Exercise: maximum zone-centre phonon frequency without LO shift, elastic constant C44 and minimum optical phonon frequency for a set of crystals of three elements

Consider the following 14 crystals of three elements. Their maximum zone-centre phonon frequency without LO shift, elastic constant C44 and minimum optical phonon frequency were calculated using the unnamed plane-wave code at the HSE06 level, and the results are given in the table.

\begin{tabular}{lrrrr}
\hline
crystal & structure & max. phonon at Γ, no LO shift (cm⁻¹) & C44 (GPa) & min. optical phonon at Γ (cm⁻¹) \\
\hline
Ti3C2N & I4/mmm & 693.1 & 230.8 & 267.78 \\
TaW2Mo & Heusler & 230.5 & 104.0 & 174.97 \\
NbCo2Rh & P4/mmm & 279.9 & 193.3 & 160.59 \\
NbNi2Rh & P4/mmm & 248.4 & 142.0 & 131.36 \\
TiAl10W & P312 & 391.2 & 87.5 & 129.96 \\
Ta6CN2 & P-31m & 715.3 & 172.2 & 126.07 \\
Ta2Al3Ni & P6\_3/mmc & 551.8 & 127.2 & 115.99 \\
Y3CdN & Pm-3m & 343.1 & 72.6 & 102.25 \\
NbGaN2 & P3m1 & 633.5 & 17.6 & 100.29 \\
La3YO & Pm-3m & 261.6 & 38.3 & 95.19 \\
Mg2Sc6N & Fm-3m & 398.5 & 66.7 & 66.01 \\
ZnWN2 & P6\_3/mmc & 771.8 & 72.9 & 56.41 \\
HfZn3Ga3 & R-3m & 230.6 & 37.1 & 53.55 \\
MgHgTe2 & I-42d & 253.8 & 20.0 & 29.30 \\
\hline
\end{tabular}

The elastic constant C44 and the minimum optical phonon frequency broadly rise together: the crystals with a higher elastic constant C44 are, for the most part, those with a higher minimum optical phonon frequency. This does not hold for every pair. Although the elastic constant C44 of Ta6CN2 (172.2 GPa) is higher than that of TaW2Mo (104.0 GPa), the minimum optical phonon frequency of Ta6CN2 is lower: 126.07 cm⁻¹ against 174.97 cm⁻¹.